Table of formation energy, band gap, density and mean nearest-neighbour distance for crystals that contain phosphorus

The table lists the formation energy, band gap, density and mean nearest-neighbour distance of 14 crystals that contain phosphorus, calculated with r2SCAN+rVV10 in VASP.

```
crystal    structure  formation energy (eV/atom)  band gap (eV)  density (g/cm³)  mean nearest-neighbour distance (Å)
MgSnP2S6          C2                       -0.69          1.820             2.90                                 2.18
Ga4As3P           Pc                       -0.45          1.300             5.07                                 2.40
Al2B4P3N3       Amm2                       -0.40          0.937             2.29                                 1.66
AlBP2          P-4m2                       -0.34          0.887             2.63                                 2.12
GaBP2          P-4m2                       -0.27          0.646             3.80                                 2.11
Al2PN           Amm2                       -0.59          0.587             2.69                                 1.93
AlSbP2            Cm                       -0.16          0.566             3.69                                 2.41
FePSe3           R-3                       -0.15          0.559             5.37                                 2.27
Ga2SbP         P-4m2                       -0.28          0.457             5.04                                 2.46
GaBP2           Aem2                        0.03          0.214             3.00                                 1.95
In3B3PN5        P3m1                       -0.03          0.000             5.81                                 1.77
FeCoPCl         Pmm2                        0.02          0.000             4.70                                 2.16
SnP              R3m                        0.03          0.000             4.66                                 2.54
In2SbP          P4mm                        0.05          0.000             6.18                                 2.77
```

In most cases, the crystals with the larger band gap have the lower formation energy. GaBP2 (Aem2) and In3B3PN5 run against this: GaBP2 (Aem2) has the larger band gap (0.214 eV against 0.000 eV), yet its formation energy is higher (0.03 eV/atom against -0.03 eV/atom). Al2B4P3N3 is a further exception: its band gap is larger than that of Al2PN (0.937 eV against 0.587 eV), yet its formation energy is higher (-0.40 eV/atom against -0.59 eV/atom).

Such calculations leave open whether all of these crystals can be made. Several exist only on paper.